The values of outward shift of the neighbours, defect formation energy and maximum shift of a host atom in the table come from MACE-MPA-0 calculations in MACE on 9 point defects in crystals that contain nitrogen.

| crystal | crystal structure | defect | mean outward shift of neighbours (Å) | defect formation energy (eV) | max. shift of a host atom (Å) |
|---|---|---|---|---|---|
| Al2PN | P3m1 | N-on-P antisite, cell of 36 atoms | −0.3 | −1.6 | 0.336 |
| AlIn5Sb4N2 | Pm | N vacancy (site 1 of 2), cell of 23 atoms | −0.1 | −0.1 | 0.449 |
| TiNbCN | P4/mmm | Ti-on-Nb antisite, cell of 32 atoms | 0.0 | −1.0 | 0.038 |
| Y3InN4 | Pmmm | Y-on-In antisite, cell of 32 atoms | 0.0 | −4.1 | 0.039 |
| TaWMo2N4 | P3m1 | Mo-on-W antisite, cell of 32 atoms | 0.0 | −0.5 | 0.314 |
| Ti4CN3 | Pm-3m | Ti vacancy (next to 2 C and 4 N), cell of 31 atoms | 0.0 | 5.0 | 0.051 |
| Ga5InN6 | Cm | Ga vacancy (site 4 of 5), cell of 23 atoms | 0.1 | 6.7 | 0.186 |
| Si2GeN4 | R3m | Si vacancy (4-fold site), cell of 27 atoms | 0.2 | 7.7 | 0.212 |
| AlGa5N6 | Cm | Ga vacancy (site 4 of 5), cell of 35 atoms | 0.2 | 6.2 | 0.202 |

At 7.7 eV, the defect formation energy of the Si vacancy in Si2GeN4 exceeds that of every other crystal here, and at −4.1 eV, the defect formation energy of the Y-on-In antisite in Y3InN4 falls below all the rest. Crystals with a higher defect formation energy mostly have a larger outward shift of the neighbours as well. An exception is the N vacancy in AlIn5Sb4N2, whose defect formation energy of −0.1 eV is higher than that of the Y-on-In antisite in Y3InN4 (−4.1 eV), while its outward shift of the neighbours, −0.1 Å, is smaller than that of the Y-on-In antisite in Y3InN4, 0.0 Å. The defects are neutral, and their energies refer to atoms exchanged with the pure elements.